## Density, formation energy and mean nearest-neighbour distance for a set of crystals of three elements

Calculations with PBE in VASP 6.6.1 supply the density, formation energy and mean nearest-neighbour distance of 17 crystals of three elements, and these values make up the table below. Unlike the other columns, the mean atomic mass is not calculated but obtained from the formula of each crystal.

```
crystal,structure,density (g/cm³),mean atomic mass (u),formation energy (eV/atom),mean nearest-neighbour distance (Å)
GaIr2Pb,P-6m2,14.22,165.3,0.08,2.6402
GdInPb,P6_3/mmc,9.23,159.8,-0.29,3.2207
Ga2BiSb,I-42d,6.16,117.5,-0.07,2.7224
Ba3Ge7Pb2,C2/m,6.64,111.2,-0.25,2.9659
TaMoN,P4/nmm,12.87,97.0,-0.77,2.1938
YbZnS2,R-3m,6.46,75.6,-1.33,2.6486
In4P3N,P-43m,5.00,70.8,-0.06,2.3805
Mg7Te5Se2,R3m,3.56,69.0,-0.96,2.7175
MgCu2Sn,P6_3/mmc,6.61,67.5,-0.07,2.5675
TiTaC2,Pmm2,9.29,63.2,-0.20,2.2390
RbTlF4,P4/mbm,4.97,61.0,-2.15,2.3481
Ga3In4N7,R3m,6.39,54.7,-0.07,2.0481
Mn4AsP3,P-6m2,5.92,48.4,-0.42,2.3618
Zr3HfO8,C2/c,7.00,48.3,-3.45,2.0709
MgRhP2,R3m,3.76,47.3,-0.21,2.3154
MoTe2O9,P-3m1,4.95,41.3,-1.08,1.9015
Mg4As2S,P3m1,2.40,39.9,-0.57,2.4802
```

In most cases, the crystals whose mean atomic mass is higher are also those whose mean nearest-neighbour distance is larger. One exception is TaMoN. Its mean atomic mass of 97.0 u exceeds the 39.9 u of Mg4As2S, while its mean nearest-neighbour distance, at 2.1938 Å, is smaller than that of Mg4As2S, at 2.4802 Å.